Mean nearest-neighbour distance and surface energy, films with (110) faces

The table lists mean nearest-neighbour distance and surface energy for 15 films with (110) faces, calculated with MACE-MPA-0+D3(BJ) in MACE 0.3.16.

```
crystal          crystal structure    film  mean nearest-neighbour distance (Å)  surface energy (J/m²)
NbFeSb(110)           half-Heusler   8.4 Å                                2.480                   2.31
SiO2(110)                   C222_1   4.4 Å                                1.634                   0.69
ZnO(110)               zinc blende   9.7 Å                                1.949                   1.26
TiNiSn(110)           half-Heusler   4.1 Å                                2.375                   1.98
BP(110)                zinc blende   8.0 Å                                1.896                   2.20
CuInS2(110)                  I-42d   3.9 Å                                2.299                   0.59
Na2LiGaAs2(110)               Cmce   4.6 Å                                2.636                   0.77
TaAs(110)                   I4_1md   3.6 Å                                2.556                   2.08
Ga2GeS(110)                  I-42d   7.9 Å                                2.386                   0.70
HfSiO4(110)                  F-43m  11.7 Å                                1.677                   1.50
Cd3Se2S(110)                Cmc2_1   4.2 Å                                2.546                   0.39
AlSb(110)              zinc blende  17.4 Å                                2.648                   0.74
GaP(110)               zinc blende   9.6 Å                                2.337                   1.02
ScAlN2(110)                 P4/mmm   4.3 Å                                2.035                   1.43
NbN(110)                    I4_1md   9.3 Å                                2.172                   3.32
```

Surface energy spans from 0.39 J/m² for Cd3Se2S(110) to 3.32 J/m² for NbN(110). No clear relation between surface energy and mean nearest-neighbour distance shows in this table. Similar surface energy, different mean nearest-neighbour distance: SiO2(110) at 0.69 J/m² and 1.634 Å, Ga2GeS(110) at 0.70 J/m² and 2.386 Å.